Calculated lattice parameter a and density for crystals with the cubic Laves structure

This table lists the lattice parameter a and density of 21 crystals with the cubic Laves structure. The values were calculated with PBE in VASP. The mean atomic mass follows from the formula alone. No calculation was needed for it. Densities from PBE are usually slightly too low. This is because its volumes are slightly larger than measured.

| crystal | a (Å) | mean atomic mass (u) | density (g/cm³) |
|---|---|---|---|
| NaCa2 | 10.4 | 34.38 | 1.2 |
| NaTi2 | 8.0 | 39.57 | 3.1 |
| MgGe2 | 7.9 | 56.52 | 4.6 |
| SiGe2 | 7.7 | 57.78 | 5.0 |
| CsAl2 | 8.9 | 62.29 | 3.5 |
| Sc2I | 8.8 | 72.27 | 4.2 |
| Mo2Br | 7.6 | 90.60 | 8.1 |
| Ba2Al | 10.1 | 100.55 | 3.8 |
| Zn2W | 7.0 | 104.87 | 12.4 |
| Cu2Au | 6.9 | 108.02 | 12.9 |
| IrMo2 | 7.2 | 128.04 | 13.5 |
| LiOs2 | 7.3 | 129.13 | 13.5 |
| W2Si | 7.4 | 131.92 | 12.9 |
| TiTa2 | 7.7 | 136.59 | 11.9 |
| TiHg2 | 8.0 | 149.68 | 11.7 |
| Ta2Ru | 7.5 | 154.32 | 14.5 |
| Au2Ge | 7.8 | 155.52 | 12.8 |
| RuOs2 | 7.2 | 160.51 | 17.4 |
| CdRe2 | 7.5 | 161.61 | 15.4 |
| AgBi2 | 9.2 | 175.28 | 9.0 |
| Au2Pb | 8.1 | 200.38 | 15.0 |

The columns for density and lattice parameter a show a trend. The lattice parameter a mostly decreases as the density increases. Comparing Au2Pb and Mo2Br shows an exception. The density is higher for Au2Pb (15.0 g/cm³) than for Mo2Br (8.1 g/cm³). The lattice parameter a, however, is larger for Au2Pb (8.1 Å) than for Mo2Br (7.6 Å). The table spans values of the lattice parameter a from 6.9 Å to 10.4 Å. The top value is found for NaCa2. The bottom value is found for Cu2Au.